Maximum atomic spin moment and gap between filled and empty levels of point defects in crystals that contain oxygen

Let me start with what is in the table: 9 point defects in crystals that contain oxygen and their maximum atomic spin moment and gap between filled and empty levels, each value from a VASP calculation with r2SCAN-L. These calculations start from structures relaxed earlier with another method, namely HSE06.

```
crystal       crystal structure                            defect  max. spin moment of an atom (μB)  gap between filled and empty levels (eV)
TiO2                     rutile        Mo-doped, cell of 48 atoms                               1.4                                     0.250
Bi2SiO5                  Cmc2_1        Ti-doped, cell of 32 atoms                               0.9                                     0.684
YVO4                     I4_1/a         P-doped, cell of 24 atoms                               0.3                                     0.751
LiH3C3N3ClO3                R3m       H vacancy, cell of 27 atoms                               0.4                                     1.153
CdSnO3                      R3c  F interstitial, cell of 41 atoms                               0.5                                     0.490
MnNiHO3                  Cmc2_1        Au-doped, cell of 24 atoms                               3.6                                     1.085
SiO2                   P4_12_12        Zn-doped, cell of 24 atoms                               0.4                                     0.197
ZrO2                     P2_1/c        Ru-doped, cell of 24 atoms                               1.5                                     0.368
Nb2O5                      C2/c         H-doped, cell of 28 atoms                               0.6                                     0.358
```

Of all the crystals here, the H vacancy in LiH3C3N3ClO3 gives the largest gap between filled and empty levels, 1.153 eV, and Zn-doped SiO2 the smallest gap between filled and empty levels, 0.197 eV. There is no obvious connection in this table between the maximum atomic spin moment of a crystal and its gap between filled and empty levels.